Listed below are the density and mean nearest-neighbour distance of 10 crystals that contain tungsten. The values were calculated with MACE at the MACE-MPA-0 level. The mean atomic mass is not a calculated result but follows directly from the chemical formula.

| crystal | structure | density (g/cm³) | mean atomic mass (u) | mean nearest-neighbour distance (Å) |
|---|---|---|---|---|
| Co5IrW2 | Amm2 | 14.542 | 106.8 | 2.52 |
| CrWN2 | Pmm2 | 12.081 | 66.0 | 2.09 |
| WMo6 | R-3 | 11.464 | 108.5 | 2.73 |
| V2W2CN3 | Pmm2 | 11.410 | 65.4 | 2.13 |
| NbWMo6 | Pmmm | 11.038 | 106.6 | 2.74 |
| Nb5W | P2/m | 10.053 | 108.1 | 2.80 |
| TiAl2Co2W | Imm2 | 8.386 | 67.3 | 2.50 |
| WP2 | Pa-3 | 7.661 | 81.9 | 2.31 |
| WMoB8 | C2/m | 7.034 | 36.6 | 1.90 |
| Zr2TiWSi4 | Pmm2 | 6.629 | 65.8 | 2.60 |

Crystals with a higher mean atomic mass tend to show a larger mean nearest-neighbour distance as well. This tendency is not followed by WP2 and Zr2TiWSi4. Although the mean atomic mass of WP2 is higher (81.9 u against 65.8 u), its mean nearest-neighbour distance of 2.31 Å is smaller than the 2.60 Å of Zr2TiWSi4. CrWN2 and Zr2TiWSi4 have nearly the same mean atomic mass (66.0 u and 65.8 u) but clearly different mean nearest-neighbour distances (2.09 Å and 2.60 Å). The largest mean nearest-neighbour distance is found for Nb5W (2.80 Å), the smallest for WMoB8 (1.90 Å).